The volume per atom and maximum zone-centre phonon frequency without LO shift were calculated for 6 crystals that contain tellurium. The method is r2SCAN. The program is VASP.

```
crystal    structure  volume per atom (Å³)  max. phonon at Γ, no LO shift (cm⁻¹)
Pb2TeS          R-3m                30.521                                166.52
Hg2PbTe2S       P3m1                35.205                                161.69
CaPdTe        I4_1md                25.205                                197.35
AgInTe2         P3m1                34.359                                184.92
Cd2TeSe         P3m1                32.030                                173.52
TeO2          rutile                14.415                                533.93
```

The volume per atom is largest for Hg2PbTe2S (35.205 Å³) and smallest for TeO2 (14.415 Å³). Crystals with a higher maximum zone-centre phonon frequency without LO shift mostly have a smaller volume per atom. The tendency does not hold for AgInTe2 and Pb2TeS. The maximum zone-centre phonon frequency without LO shift of AgInTe2 is higher (184.92 cm⁻¹, against 166.52 cm⁻¹ for Pb2TeS). Its volume per atom is larger (34.359 Å³, against 30.521 Å³).